The following table contains the Debye temperature and longitudinal speed of sound of 11 crystals that contain rubidium. These values were obtained by calculation with PET-MAD-S 1.6, run in UPET.

```
crystal,elastic Debye temperature (K),longitudinal speed of sound (km/s)
RbTlTe (Pnma),94.7,1.9
Cs3RbAu4 (Im-3m),104.1,1.8
Rb2PtI6 (Fm-3m),105.7,1.9
Cs3RbBr4 (Im-3m),146.5,2.5
Rb4HCl3 (P4/mmm),187.7,3.2
CsRb3F4 (Pm-3m),206.8,3.3
RbKSr2Cl6 (Cmmm),207.8,3.8
CsRbSnF6 (P3m1),222.4,3.2
Rb3SiH7 (P4/mbm),232.6,3.2
Rb4TiPtF12 (P-3m1),244.9,3.4
CsRbNaScF6 (P4/nmm),314.9,4.3
```

On the whole, where the Debye temperature was higher, the longitudinal speed of sound was higher too. Compared with CsRb3F4, CsRbSnF6 had a higher Debye temperature, 222.4 K against 206.8 K, and yet a lower longitudinal speed of sound, 3.2 km/s against 3.3 km/s, contrary to the tendency. No crystal in the table exceeded CsRbNaScF6 in longitudinal speed of sound (4.3 km/s), and none fell below Cs3RbAu4 (1.8 km/s). Splitting the table gave a mean longitudinal speed of sound of 3.5 km/s for the 4 crystals that contain fluorine and of 2.6 km/s for the others.